We calculated the maximum atomic spin moment and density of states near the Fermi level of 9 films that contain iron with PW91 in FLEUR, and the table summarizes the results. The crystal structures had been relaxed with PBE before these calculations.

```
crystal           crystal structure                     film  max. spin moment of an atom (μB)  DOS within 0.2 eV of the Fermi level (states/eV per atom)
FeCo2(0001)               CdI2 type                   18.5 Å                              2.52                                                      1.191
Fe4Ni3Ru2(10-10)                  –  10 Å, Ru at the surface                              2.61                                                      1.264
Fe3Co2(0001)                      –   8 Å, Co at the surface                              2.64                                                      0.879
FeRu4(10-10)                      –  12 Å, Fe at the surface                              2.67                                                      1.182
Fe2Ni(001)                   I4/mmm                    5.5 Å                              2.82                                                      1.021
FeNi(110)                         –   9 Å, Fe at the surface                              2.94                                                      0.855
AlFeRh2(110)                      –   8 Å, Fe at the surface                              3.22                                                      0.661
Mn2Fe4Ni3(10-10)                  –  10 Å, Mn at the surface                              3.62                                                      1.100
Mn2Fe3Ni5(110)                    –   9 Å, Mn at the surface                              3.79                                                      0.807
```

The maximum atomic spin moment and the density of states near the Fermi level tend to move in opposite directions here: a larger maximum atomic spin moment usually comes with a lower density of states near the Fermi level. The trend does not hold for Mn2Fe4Ni3(10-10) and Fe3Co2(0001). The maximum atomic spin moment is 3.62 μB for Mn2Fe4Ni3(10-10) and 2.64 μB for Fe3Co2(0001), while the density of states near the Fermi level is 1.100 states/eV per atom and 0.879 states/eV per atom respectively, so the density of states near the Fermi level of Mn2Fe4Ni3(10-10) is higher.